**Calculated change in volume per atom, density of states near the Fermi level and distance to the site's neighbours for point defects in crystals that contain tellurium**

Here are 6 point defects in crystals that contain tellurium with their change in volume per atom, density of states near the Fermi level and distance to the site's neighbours. Every value comes from a PBE calculation in VASP.

| crystal | crystal structure | defect | change in volume (%) | DOS within 0.4 eV of the Fermi level (states/eV per atom) | mean distance to neighbours (Å) |
|---|---|---|---|---|---|
| CuTe2 | Pa-3 | Fe-doped, cell of 24 atoms | -2.0 | 0.59 | 2.584 |
| GaCuTe2 | R-3m | Pb-doped, cell of 28 atoms | 4.3 | 0.52 | 3.073 |
| SbAsTe2Se | C2 | Br-doped, cell of 30 atoms | 4.2 | 0.48 | 3.261 |
| Pd3PtTe4Se4 | P3m1 | S-doped, cell of 36 atoms | -0.5 | 0.41 | 2.506 |
| TlCu2Te2 | I4/mmm | Ni-doped, cell of 25 atoms | -0.7 | 0.41 | 2.690 |
| CuBiTeO | P4/nmm | Sb-doped, cell of 32 atoms | 0.2 | 0.18 | 2.640 |

The change in volume per atom spans from Fe-doped CuTe2, at -2.0 %, to Pb-doped GaCuTe2, at 4.3 %. As the distance to the site's neighbours goes up, the change in volume per atom mostly goes up with it. Take Fe-doped CuTe2 and S-doped Pd3PtTe4Se4: the distance to the site's neighbours is larger for Fe-doped CuTe2 (2.584 Å against 2.506 Å), but the change in volume per atom is smaller (-2.0 % against -0.5 %).